Here we summarize LDA calculations in FLEUR of the density of states near the Fermi level and net spin moment per atom for 8 crystals of space group Pmmm. We took the structures as relaxed with PBEsol and did not relax them again. The mean atomic mass is included for reference and follows from the formula, not from any calculation.

```
crystal      DOS within 0.2 eV of the Fermi level (states/eV per atom)  mean atomic mass (u)  net moment per atom (μB)
MnNiPdPt                                                          1.10                 103.8                       1.0
TaCoNiIr                                                          0.90                 122.7                       0.0
TiCoCu2                                                           0.67                  58.5                       0.0
FePd3                                                             0.86                  93.8                       1.0
FeNi3                                                             1.09                  58.0                       1.1
Co3Ni2Ru                                                          1.39                  65.9                       0.9
Fe2CoNi3Pt2                                                       0.79                  92.1                       1.3
TiCoNiIr                                                          0.97                  89.4                       0.1
```

The 3 crystals that contain iron have a mean net spin moment per atom of 1.1 μB, and the others one of 0.4 μB. Across the table, the net spin moment per atom does not follow the density of states near the Fermi level in any obvious way.